The table lists the density, lattice parameter b and lattice parameter a of 7 crystals of space group P-1 that contain niobium. I calculated all values with MACE-MPA-0 in MACE.

| crystal | density (g/cm³) | b (Å) | a (Å) |
|---|---|---|---|
| CaNbVO6 | 3.8 | 7.0755 | 5.28 |
| NbAsO4 | 4.5 | 7.6708 | 5.61 |
| TaNbO5 | 6.7 | 5.6096 | 4.96 |
| Hf2TiNbO8 | 7.1 | 5.7586 | 4.83 |
| TiTa2NbO8 | 7.4 | 5.7140 | 4.88 |
| Nb2RuWO8 | 7.6 | 5.0857 | 5.09 |
| ZrTa8Nb | 14.5 | 5.5498 | 5.55 |

The largest lattice parameter b in the table belongs to NbAsO4 (7.6708 Å), the smallest to Nb2RuWO8 (5.0857 Å). The density and the lattice parameter b tend to move in opposite directions in this set. Against this trend, NbAsO4 has a lattice parameter b of 7.6708 Å, which is larger than the 7.0755 Å of CaNbVO6, although its density of 4.5 g/cm³ is higher than the 3.8 g/cm³ of CaNbVO6.